Distance to the site's neighbours and change in volume per atom of point defects in crystals that contain silicon

This table gathers calculated values of the distance to the site's neighbours and change in volume per atom for 7 point defects in crystals that contain silicon. All of them come from MACE-MPA-0+D3(BJ) calculations run in MACE.

| crystal | crystal structure | defect | mean distance to neighbours (Å) | change in volume (%) |
|---|---|---|---|---|
| HfSiO4 | I-4m2 | Al-doped, +1% biaxial strain in the (001) plane, cell of 24 atoms | 1.7630 | 2.8 |
| Si2Ge3SnN8 | Pm | B-doped, cell of 28 atoms | 1.5755 | -4.3 |
| SiC | Cmc2_1 | 6.25% N, −1% biaxial strain in the (10-10) plane | 1.9277 | -0.3 |
| Ti3Si3N8 | P-6 | Ga-doped, cell of 42 atoms | 1.9137 | 1.4 |
| Si2GeN4 | P2_1/m | S-doped, cell of 28 atoms | 2.1419 | 3.4 |
| SnSiO4 | Cmmm | 6.25% N | 2.0058 | 0.3 |
| ZnSiP2 | I-42d | 25% Sn | 2.4873 | 4.6 |

Of the crystals in the table, ZnSiP2 with 25% Sn has the largest change in volume per atom, at 4.6 %, and B-doped Si2Ge3SnN8 the smallest change in volume per atom, at -4.3 %. In general, a larger distance to the site's neighbours goes along with a larger change in volume per atom in these crystals, with some exceptions. The tendency does not hold for SiC with 6.25% N and Al-doped HfSiO4. Here the crystal with the larger distance to the site's neighbours is SiC with 6.25% N (1.9277 Å against 1.7630 Å), but the change in volume per atom of SiC with 6.25% N (-0.3 %) is smaller than that of Al-doped HfSiO4 (2.8 %).